# Crystals that contain boron: minimum direct gap and mean nearest-neighbour distance

Using VASP with revTPSS, we calculated the minimum direct gap and mean nearest-neighbour distance for 13 crystals that contain boron. The table shows what came out. We list the mean atomic mass for reference. It is worked out from the formula, not from the calculations. A calculation of this type does not establish that a crystal can be made, and some of the crystals considered here exist only on paper.

```
crystal     structure  minimum direct gap (eV)  mean nearest-neighbour distance (Å)  mean atomic mass (u)
B2SbAs          P-4m2                     0.73                                2.144                 54.58
ScBO3            R-3c                     4.42                                1.538                 20.75
Al2Ga3BN6          Cm                     2.80                                1.800                 29.83
Al2In3BN6          Cm                     0.75                                1.854                 41.11
InBN2            P3m1                     0.58                                1.708                 38.41
InBN2           P-4m2                     0.57                                1.783                 38.41
B2PN             P3m1                     0.87                                1.696                 16.65
BAs          wurtzite                     2.15                                2.066                 42.87
LiAgB2Se4         I-4                     2.11                                2.208                 56.54
BSbO4          P3_121                     2.49                                1.554                 32.76
B4AsP3           Amm2                     1.14                                1.969                 26.39
LiAgB2Te4         I-4                     1.32                                2.401                 80.85
Al3GaB2As6       P31m                     0.66                                2.240                 51.82
```

- Of the crystals in the table, LiAgB2Te4 has the largest mean nearest-neighbour distance, at 2.401 Å, and ScBO3 has the smallest mean nearest-neighbour distance, at 1.538 Å.
- As a rule of thumb for this table, the mean nearest-neighbour distance is larger in crystals whose mean atomic mass is higher.
- InBN2 (P3m1) and B4AsP3 go against this. Although InBN2 (P3m1) has the higher mean atomic mass of the two, 38.41 u against 26.39 u, its mean nearest-neighbour distance is smaller, 1.708 Å against 1.969 Å.